Point defects in crystals that contain silicon: maximum shift of a host atom and gap between filled and empty levels

Using the unnamed code with r2SCAN, maximum shift of a host atom and gap between filled and empty levels were computed for 9 point defects in crystals that contain silicon, and these values make up the table below.

\begin{tabular}{lrrrr}
\hline
crystal & crystal structure & defect & max. shift of a host atom (Å) & gap between filled and empty levels (eV) \\
\hline
SiGe & R-3m & Ge-on-Si antisite, cell of 64 atoms & 0.0 & 0.63 \\
Si5Ge7Sn2 & Imm2 & Ge vacancy (site 2 of 4), cell of 27 atoms & 1.8 & 0.00 \\
HfSi4C5 & I-4 & Si-on-C antisite (next to 1 Hf and 3 Si), cell of 40 atoms & 0.7 & 1.33 \\
SiSn & zinc blende & Sn interstitial, cell of 33 atoms & 1.6 & 0.19 \\
Si3GeO8 & P1 & Ge-on-Si antisite (site 2 of 3), cell of 24 atoms & 0.5 & 5.43 \\
SiC & P6\_3mc & Si vacancy (site 1 of 2), cell of 31 atoms & 0.2 & 0.00 \\
TiPtSi & Pnma & Ti-on-Pt antisite, cell of 24 atoms & 0.1 & 0.00 \\
Si3Ge4Sn & P-4m2 & Si vacancy (site 2 of 2), cell of 31 atoms & 0.2 & 0.00 \\
SiS2 & I-42d & Si-on-S antisite, cell of 24 atoms & 0.2 & 0.78 \\
\hline
\end{tabular}

Reading down the column, the Ge vacancy in Si5Ge7Sn2 has the largest maximum shift of a host atom, 1.8 Å, and the Ge-on-Si antisite in SiGe the smallest, 0.0 Å. No clear connection between maximum shift of a host atom and gap between filled and empty levels can be read from these values. Averaged over the 3 crystals that contain tin, the maximum shift of a host atom comes to 1.2 Å, compared with 0.3 Å for the rest.